**Crystals of space group I-42m and their band gaps**

Table entries give the band gaps for 6 crystals of space group I-42m. These values come from PBEsol calculations carried out in GPAW 26.7.0 with local orbitals. Unlike the other columns, the mean atomic mass comes from the formula alone.

```
crystal    band gap (eV)  mean atomic mass (u)
Al4As3P             1.27                 45.46
LiGa2CuS4           1.19                 42.27
In4AsP3             0.35                 78.39
In4SbP3             0.20                 84.25
CoCu2SnS4           0.00                 54.12
In4BiP3             0.00                 95.15
```

Crystals with a larger band gap tend to have a lower mean atomic mass. The tendency does not hold for In4SbP3 and CoCu2SnS4. Of the two, In4SbP3 has the larger band gap, at 0.20 eV compared with 0.00 eV. Its mean atomic mass, however, is higher: 84.25 u compared with 54.12 u.